Net spin moment per atom and effective electron mass of crystals that contain oxygen

For 6 crystals that contain oxygen, the net spin moment per atom and effective electron mass were calculated with PBE, using GPAW. The results are gathered in the table below. The mean atomic mass follows from the formula alone, so it is not among the calculated results.

| crystal | structure | mean atomic mass (u) | net moment per atom (μB) | electron mass (mₑ) |
|---|---|---|---|---|
| CoNiC2O6 | R-3 | 23.8 | 0.100 | 3.02 |
| FeAsO3 | R3m | 35.8 | 0.000 | 4.44 |
| CrInO3 | R3c | 43.0 | 0.600 | 0.38 |
| Ba3CaMn4O12 | P-3m1 | 43.2 | 0.600 | 0.68 |
| La2CrAlO6 | R-3 | 45.3 | 0.300 | 1.72 |
| CaNbCrPbO6 | F-43m | 48.8 | 0.300 | 0.60 |

Crystals with a larger net spin moment per atom tend to have a smaller effective electron mass. Ba3CaMn4O12 and CaNbCrPbO6 are one example that goes against this tendency. Ba3CaMn4O12 has the larger net spin moment per atom (0.600 μB against 0.300 μB), but its effective electron mass is larger: 0.68 mₑ against 0.60 mₑ.